The table below lists 9 crystals of the Cu3Au type with their formation energy, lattice parameter a and longitudinal speed of sound. All values were calculated with PET-MAD-S 1.6 in UPET 0.3.1.

| crystal | formation energy (eV/atom) | a (Å) | longitudinal speed of sound (km/s) |
|---|---|---|---|
| AgSn3 | 0.2236 | 4.61 | 2.85 |
| ThSc3 | 0.0180 | 4.74 | 3.83 |
| Th3Y | -0.0025 | 5.03 | 2.63 |
| Ag3Pd | -0.0579 | 4.06 | 3.64 |
| Al3Cu | -0.0642 | 3.87 | 6.18 |
| NaCd3 | -0.0664 | 4.50 | 2.76 |
| Au3Pd | -0.0819 | 4.09 | 3.05 |
| Cu3Pd | -0.1038 | 3.67 | 4.59 |
| ZrZn3 | -0.3216 | 4.03 | 4.93 |

Al3Cu comes out on top in longitudinal speed of sound, at 6.18 km/s, while Th3Y sits at the bottom with 2.63 km/s. If you compare pairs of crystals, the one with the higher longitudinal speed of sound mostly has the smaller lattice parameter a. The tendency does not hold for ThSc3 and NaCd3. The longitudinal speed of sound of ThSc3 is 3.83 km/s and that of NaCd3 is 2.76 km/s, but the lattice parameter a of ThSc3 (4.74 Å) is larger than that of NaCd3 (4.50 Å). Here is a clean group trend in longitudinal speed of sound, decreasing at every step: Cu3Pd 4.59 km/s, Ag3Pd 3.64 km/s, Au3Pd 3.05 km/s.